### Calculated longitudinal speed of sound and maximum zone-centre phonon frequency without LO shift of crystals of space group P3m1

Calculated values of longitudinal speed of sound and maximum zone-centre phonon frequency without LO shift are given for 16 crystals of space group P3m1. All calculations were carried out in the unnamed code at the PBEsol level.

| crystal | longitudinal speed of sound (km/s) | max. phonon at Γ, no LO shift (cm⁻¹) |
|---|---|---|
| NbVCO | 7.83 | 705.0 |
| NbAlC2 | 7.64 | 675.0 |
| ZrMo2CN2 | 7.41 | 659.8 |
| YAlInN3 | 7.01 | 627.6 |
| ZrCuN2 | 6.72 | 632.9 |
| TaAlCN | 6.26 | 729.8 |
| ZrHf2WN4 | 6.08 | 618.3 |
| AlGaSbP | 5.19 | 379.4 |
| AlGa5As5P | 5.17 | 374.4 |
| Al2RhIr | 5.09 | 378.1 |
| CuPtIrRu | 5.04 | 263.7 |
| Ga2SbAsN2 | 4.81 | 560.2 |
| Ge11Sn | 4.71 | 278.5 |
| Zn3CdSe2S2 | 4.50 | 330.9 |
| Ge11Pb | 4.34 | 277.1 |
| InAu2SnSb | 2.83 | 141.2 |

Among the listed crystals, the maximum zone-centre phonon frequency without LO shift of TaAlCN is highest and that of InAu2SnSb is lowest, with 729.8 cm⁻¹ and 141.2 cm⁻¹ respectively. In general, a higher longitudinal speed of sound goes with a higher maximum zone-centre phonon frequency without LO shift in this table, although the relation does not hold for every pair. An exception to this tendency is ZrMo2CN2: its longitudinal speed of sound is higher than that of TaAlCN (7.41 km/s against 6.26 km/s), yet its maximum zone-centre phonon frequency without LO shift is lower (659.8 cm⁻¹ against 729.8 cm⁻¹).